### Results for crystals of three elements: elastic constant C11, shear modulus and mean nearest-neighbour distance

For 18 crystals of three elements, the elastic constant C11, shear modulus and mean nearest-neighbour distance were calculated with SevenNet-0 in SevenNet 0.13.0. The values are collected in the following table.

| crystal | structure | C11 (GPa) | shear modulus (GPa) | mean nearest-neighbour distance (Å) |
|---|---|---|---|---|
| Ti4CN2 | I4/mmm | 574 | 162 | 2.061 |
| Zr3InN4 | Pm-3m | 437 | 88 | 2.314 |
| TiWC2 | P4/mmm | 420 | 93 | 2.121 |
| Zr2GeO6 | P-3m1 | 300 | 77 | 2.093 |
| Fe2Ni5Ir | I4/mmm | 260 | 50 | 2.514 |
| SrPbO3 | cubic perovskite | 220 | 59 | 2.322 |
| MgCoO3 | R-3 | 192 | 46 | 1.890 |
| Zn4CdO5 | I-4m2 | 182 | 31 | 2.031 |
| YGaN2 | P-4m2 | 182 | 35 | 2.101 |
| Ta3NbAl12 | Im-3m | 145 | 17 | 2.825 |
| In2Ni3Pd | I4mm | 134 | 16 | 2.577 |
| ZnCuSi | P-62m | 131 | 8 | 2.440 |
| TiSi3Ge4 | P-43m | 96 | 12 | 2.453 |
| Zn3TeS2 | R3 | 83 | 19 | 2.424 |
| HgCdSe2 | P3m1 | 58 | 11 | 2.698 |
| In7Au4Sb | R3m | 56 | 6 | 2.887 |
| CuSbTe2 | P-4m2 | 51 | 4 | 2.691 |
| K2ZnH4 | I4/mmm | 49 | 15 | 2.096 |

In general, a higher shear modulus goes with a higher elastic constant C11, although the trend is not strict. One counterexample is K2ZnH4, whose shear modulus of 15 GPa is higher than that of ZnCuSi (8 GPa). Its elastic constant C11 of 49 GPa is nevertheless lower than the 131 GPa found for ZnCuSi.